The maximum gap near the Fermi level and maximum atomic spin moment of point defects in crystals that contain scandium

Calculated values of the maximum gap near the Fermi level and maximum atomic spin moment are given below for 6 point defects in crystals that contain scandium. They were obtained with B3LYP, using VASP 6.6.1. The structures used here had previously been relaxed with r2SCAN.

| crystal | crystal structure | defect | max. gap near the Fermi level (eV) | max. spin moment of an atom (μB) |
|---|---|---|---|---|
| ScAlO3 | R32 | Al vacancy, cell of 39 atoms | 4.48 | 0.6 |
| ScAl2N3 | Cm | F interstitial, cell of 37 atoms | 3.15 | 0.5 |
| Sc2GaInN4 | P3m1 | Sc vacancy (site 2 of 2), cell of 31 atoms | 1.48 | 0.6 |
| ScZnGaO4 | R3m | P-doped, cell of 28 atoms | 1.21 | 0.4 |
| Sc3Ga2InN6 | P3m1 | Ga vacancy (site 1 of 2), cell of 47 atoms | 0.76 | 0.3 |
| Sc3C2F | P-3m1 | Sc vacancy (6-fold site), cell of 23 atoms | 0.39 | 0.3 |

At one end of the range lies the Al vacancy in ScAlO3, with a maximum gap near the Fermi level of 4.48 eV, and at the other end lies the Sc vacancy in Sc3C2F, with a maximum gap near the Fermi level of 0.39 eV. Crystals with a larger maximum atomic spin moment tend to have a larger maximum gap near the Fermi level as well. An exception is provided by the Sc vacancy in Sc2GaInN4 and the F interstitial in ScAl2N3. The maximum atomic spin moment is larger for the Sc vacancy in Sc2GaInN4, at 0.6 μB compared with 0.5 μB, yet the maximum gap near the Fermi level of the Sc vacancy in Sc2GaInN4 is smaller, at 1.48 eV compared with 3.15 eV. The mean maximum gap near the Fermi level is 1.15 eV among the 3 crystals that contain gallium and 2.67 eV among the remaining ones.